# Computed defect formation energy, maximum shift of a host atom, maximum atomic spin moment and density of states near the Fermi level across point defects in crystals that contain platinum

Set: 8 point defects in crystals that contain platinum. Quantities: defect formation energy, maximum shift of a host atom, maximum atomic spin moment and density of states near the Fermi level. Source: r2SCAN calculations in the unnamed code.

| crystal | crystal structure | defect | defect formation energy (eV) | max. shift of a host atom (Å) | max. spin moment of an atom (μB) | DOS within 0.4 eV of the Fermi level (states/eV per atom) |
|---|---|---|---|---|---|---|
| Ti2VPt | Heusler | Pt vacancy, cell of 31 atoms | 4.034 | 0.195 | 2.10 | 0.7 |
| NbCo4Pt | F-43m | Pt vacancy, cell of 23 atoms | 3.200 | 0.037 | 1.82 | 0.9 |
| Fe9CoPt2 | P2/m | Fe vacancy (site 6 of 6), cell of 23 atoms | 1.559 | 0.078 | 3.19 | 0.5 |
| Al5Co4Pt | P4/mmm | Co-on-Al antisite (site 3 of 3), cell of 40 atoms | 1.339 | 0.064 | 2.22 | 0.4 |
| MnPt7 | Fm-3m | O interstitial, cell of 33 atoms | 1.006 | 0.291 | 4.20 | 0.9 |
| MnPt8 | I4/mmm | Pt vacancy (next to 2 Mn and 10 Pt), cell of 26 atoms | 0.729 | 0.077 | 4.15 | 1.0 |
| FeNi6Pt | Fm-3m | Ni-on-Pt antisite, cell of 32 atoms | 0.530 | 0.041 | 3.29 | 0.8 |
| Sc2MnPt9 | P4/mmm | Mn-on-Pt antisite (site 1 of 4), cell of 24 atoms | -0.442 | 0.035 | 4.20 | 0.6 |

In most cases, where the maximum atomic spin moment is larger, the defect formation energy is lower. Not all pairs follow the trend. The O interstitial in MnPt7 has a larger maximum atomic spin moment than the Ni-on-Pt antisite in FeNi6Pt (4.20 μB vs. 3.29 μB). Its defect formation energy is higher, though: 1.006 eV vs. 0.530 eV. The 3 crystals that contain manganese have a mean maximum atomic spin moment of 4.18 μB. The rest average 2.52 μB. The defects are neutral. Their energies are for atoms exchanged with the pure elements.